Crystals that contain yttrium: calculated density, mean nearest-neighbour distance and density of states near the Fermi level

Listed below are 11 crystals that contain yttrium together with their density, mean nearest-neighbour distance and density of states near the Fermi level. These values were obtained from calculations with PBEsol performed in Quantum ESPRESSO. The column for the mean atomic mass was determined by the formula of each compound, not by the calculations.

```
crystal    structure  density (g/cm³)  mean nearest-neighbour distance (Å)  mean atomic mass (u)  DOS within 0.2 eV of the Fermi level (states/eV per atom)
Sr2Y2P2C       P-6m2             3.86                               2.7243                 61.00                                                      0.204
YPt             Pnma            11.04                               2.8514                141.99                                                      0.564
YTe        rock salt             6.41                               3.0375                108.25                                                      0.540
YB6            Pm-3m             3.76                               1.8182                 21.97                                                      0.121
Y2InPdSi4     P4/mmm             5.88                               2.8737                 63.92                                                      0.460
YAg2B2C       I4/mmm             7.00                               1.9470                 56.38                                                      0.250
Y3Si2I         P-3m1             4.75                               2.8778                 74.96                                                      0.327
YAg2Sn       Heusler             8.59                               2.9848                105.84                                                      0.328
YScBN3          I4mm             4.42                               1.6605                 31.12                                                      0.045
YRu3Si2       P6/mmm             7.90                               2.5309                 74.71                                                      0.911
Y2InPdGe4     P4/mmm             7.43                               2.9353                 86.20                                                      0.470
```

The density of states near the Fermi level ranged from 0.045 states/eV per atom for YScBN3 to 0.911 states/eV per atom for YRu3Si2. Crystals with a higher mean atomic mass generally also had a higher density of states near the Fermi level. This did not hold for YAg2Sn and YRu3Si2. The mean atomic mass of YAg2Sn, 105.84 u, exceeded that of YRu3Si2, 74.71 u, but the density of states near the Fermi level of YAg2Sn was lower, at 0.328 states/eV per atom against 0.911 states/eV per atom. For the rest of the table the mean density of states near the Fermi level was 0.475 states/eV per atom, whereas for the 3 crystals that contain boron it was 0.139 states/eV per atom.